The following values are calculated, not measured: mean nearest-neighbour distance, formation energy and density for 12 crystals of space group Cm, obtained with PBEsol in GPAW. Note that the mean atomic mass column comes from the chemical formula, not from the calculations.

```
crystal       mean nearest-neighbour distance (Å)  mean atomic mass (u)  formation energy (eV/atom)  density (g/cm³)
Na3AuH4O4                                  1.4267                  27.8                       -1.04              4.5
Al6SbAs3P2                                 2.4249                  47.5                       -0.41              3.4
Ni8Si5Ge3                                  2.2876                  51.7                       -0.49              7.0
Mg6BiAs3                                   2.6785                  58.0                       -0.49              4.2
Al4Cu4PdSn                                 2.4819                  58.7                       -0.29              6.6
Si4Ge5Sn                                   2.4156                  59.4                        0.04              4.3
Zr2Hf2SeS7                                 2.5451                  70.2                       -1.56              5.1
TaNb3AsP3                                  2.5228                  78.4                       -0.99              8.2
Ge2Sb2Te3SeS                               2.6946                  98.1                       -0.10              5.8
Mg2CdHgTe4                                 2.7897                 109.0                       -0.54              5.4
GeSnTe2                                    2.9183                 111.6                       -0.19              6.5
Hf3TeSe4S                                  2.6206                 112.3                       -1.28              7.4
```

As a rule, though not without exceptions, a higher mean atomic mass goes together with a larger mean nearest-neighbour distance in this table. One departure from the trend: TaNb3AsP3 has a higher mean atomic mass than Mg6BiAs3 (78.4 u versus 58.0 u), while its mean nearest-neighbour distance is smaller (2.5228 Å versus 2.6785 Å). Of the crystals listed, GeSnTe2 has the largest mean nearest-neighbour distance, at 2.9183 Å, while Na3AuH4O4 has the smallest, at 1.4267 Å.